### A table of transverse speed of sound, Poisson's ratio and mean nearest-neighbour distance for crystals of space group P-3m1

Collected here are 9 crystals of space group P-3m1 together with their transverse speed of sound, Poisson's ratio and mean nearest-neighbour distance, as calculated in MACE 0.3.16 with MACE-MPA-0+D3(BJ). The mean atomic mass in the table is not a result of the calculations but follows directly from the formula.

```
crystal	transverse speed of sound (km/s)	Poisson's ratio	mean atomic mass (u)	mean nearest-neighbour distance (Å)
BaHfP2O8	2.9	0.2619	42.1	1.70
Al2GaInO6	4.1	0.2977	33.5	1.92
AlGaIn2O6	3.6	0.3049	42.2	1.97
ScGa2InO6	3.6	0.3088	39.5	1.99
Ba2SrTi3O9	4.4	0.2433	43.3	2.15
Ba2Ti3PbO9	3.9	0.2576	51.3	2.16
Ba3HfTi2O9	3.9	0.2451	55.3	2.17
Ba3HfSn2O9	3.5	0.2412	64.8	2.25
SrCaO2	4.0	0.2213	39.9	2.48
```

- On the whole, the Poisson's ratio is lower where the mean nearest-neighbour distance is larger, although the rule is not strict.
- Not every pair fits, however. Compared with BaHfP2O8, ScGa2InO6 has the larger mean nearest-neighbour distance, 1.99 Å against 1.70 Å, and still its Poisson's ratio of 0.3088 is higher than the 0.2619 of BaHfP2O8.
- At 0.3088, the Poisson's ratio of ScGa2InO6 is the highest in the table. At the other end stands SrCaO2, whose Poisson's ratio of 0.2213 is the lowest.
- The 3 crystals that contain indium have a mean Poisson's ratio of 0.3038, against 0.2451 for the others.